Calculated maximum atomic spin moment and degree of spin polarisation near the Fermi level of 14 crystals that contain chromium. Method PBE, program VASP 6.6.1. Crystal structures relaxed with PBEsol before these calculations. The mean atomic mass is not a calculated result. It follows from the formula.

| crystal | structure | max. spin moment of an atom (μB) | degree of spin polarisation (%) | mean atomic mass (u) |
|---|---|---|---|---|
| BaCrTeS | Pmm2 | 3.554 | 100 | 87.2 |
| YCrGe2 | Cmcm | 2.607 | 5 | 71.5 |
| La2CrNiO6 | R-3 | 2.102 | 100 | 48.5 |
| CrFeNiCu | P4mm | 2.273 | 24 | 57.5 |
| NbCrSe4 | Cmmm | 2.552 | 35 | 76.8 |
| CrCd2Ge2 | Imm2 | 3.521 | 19 | 84.4 |
| Hf2Nb2CrC5 | R3m | 1.752 | 23 | 65.5 |
| CrIn2FeCu4 | R-3m | 3.301 | 36 | 74.0 |
| LaCrBiO | P4/nmm | 2.789 | 28 | 104.0 |
| ScCrH2 | Pmmm | 2.396 | 14 | 24.7 |
| Ba2VCrS6 | P-3m1 | 2.186 | 51 | 57.0 |
| MnCr3Se4 | P2/m | 3.593 | 17 | 65.9 |
| CrRu3Si4 | R3 | 1.362 | 21 | 58.4 |
| Cr4CN3 | Cmmm | 1.945 | 40 | 32.8 |

Mostly, a crystal with a larger maximum atomic spin moment also has a higher mean atomic mass. ScCrH2 and Hf2Nb2CrC5 go against this. ScCrH2 has the larger maximum atomic spin moment (2.396 μB against 1.752 μB) but a lower mean atomic mass (24.7 u against 65.5 u). MnCr3Se4 has the largest maximum atomic spin moment (3.593 μB), and CrRu3Si4 has the smallest maximum atomic spin moment (1.362 μB).